Mean nearest-neighbour distance and in-plane Young's modulus of sheets that contain hafnium

We ran PET-OMat-S calculations in UPET 0.3.1 for 14 sheets that contain hafnium, and the table gives their mean nearest-neighbour distance and in-plane Young's modulus.

```
crystal     mean nearest-neighbour distance (Å)  in-plane Young's modulus (N/m)
HfTe2                                    2.8984                            39.2
HfTiTe4                                  2.8189                            40.5
HfTeSe                                   2.7521                            44.0
HfSnSeS3                                 2.5843                            57.5
HfSn3Se2S6                               2.6099                            57.8
HfSn3SeS7                                2.5791                            58.4
Hf3SnSe2S6                               2.5823                            62.7
HfSe2                                    2.6856                            64.1
Hf2SeS3                                  2.5711                            70.5
HfS2                                     2.5524                            72.3
HfTaSe4                                  2.6289                            72.4
ZrHfTa2Se8                               2.6299                            72.9
HfTiS4                                   2.4674                            75.3
HfO2                                     2.1050                           158.9
```

The in-plane Young's modulus ranges from 39.2 N/m for HfTe2 up to 158.9 N/m for HfO2. In most pairs, the crystal with the higher in-plane Young's modulus has the smaller mean nearest-neighbour distance. The tendency does not hold for ZrHfTa2Se8 and HfSn3SeS7. The in-plane Young's modulus of ZrHfTa2Se8 is higher, at 72.9 N/m against 58.4 N/m, but its mean nearest-neighbour distance is larger: 2.6299 Å against 2.5791 Å. Averaged over the 3 crystals that contain tellurium, the in-plane Young's modulus is 41.2 N/m, against 74.8 N/m for the rest.